Calculated density, density of states near the Fermi level and volume per atom for crystals that contain hafnium

For 14 crystals that contain hafnium, density, density of states near the Fermi level and volume per atom were computed with PBE, using CP2K 2026.2, and are collected below.

\begin{tabular}{lrrr}
\hline
crystal & density (g/cm³) & DOS within 0.2 eV of the Fermi level (states/eV per atom) & volume per atom (Å³) \\
\hline
HfMoS5 (Pm) & 4.25 & 0.42 & 24.24 \\
CaMgHfGe2 (Cmmm) & 6.03 & 0.27 & 21.36 \\
Hf2TiMoSi4 (Pmmm) & 7.93 & 0.60 & 16.04 \\
HfNbSi2Ge2 (C2) & 7.99 & 0.29 & 16.38 \\
HfNi2Si2 (I4/mmm) & 8.59 & 0.53 & 13.61 \\
HfCo2Si2 (I4/mmm) & 8.79 & 0.50 & 13.32 \\
HfNbSiGe (Pmm2) & 8.83 & 0.52 & 17.50 \\
HfTaSi2 (Immm) & 10.32 & 0.40 & 16.72 \\
Hf2Ti2WC5 (R3m) & 10.42 & 0.23 & 11.10 \\
HfRuN2 (P4/mmm) & 11.72 & 0.67 & 10.90 \\
ZrHf2WN4 (P-3m1) & 12.22 & 0.48 & 11.69 \\
Hf2TaC2N (P-3m1) & 13.68 & 0.23 & 11.65 \\
HfCo2Pt2 (I4/mmm) & 14.36 & 0.77 & 15.88 \\
HfTaN2 (P-6m2) & 14.58 & 0.32 & 11.03 \\
\hline
\end{tabular}

There is a general tendency for a larger volume per atom to come with a lower density. An exception is HfCo2Pt2 against Hf2Ti2WC5. Its volume per atom is larger (15.88 Å³ against 11.10 Å³), yet its density is higher (14.36 g/cm³ against 10.42 g/cm³). Heavier atoms explain it: the mean atomic mass is 137.30 u for HfCo2Pt2 and 69.66 u for Hf2Ti2WC5. With density equal to mean atomic mass over volume per atom, this makes HfCo2Pt2 the denser crystal in spite of its larger volume per atom. Similar volume per atom does not mean similar density here. Hf2Ti2WC5 (11.10 Å³) and HfTaN2 (11.03 Å³) reach 10.42 g/cm³ and 14.58 g/cm³ respectively.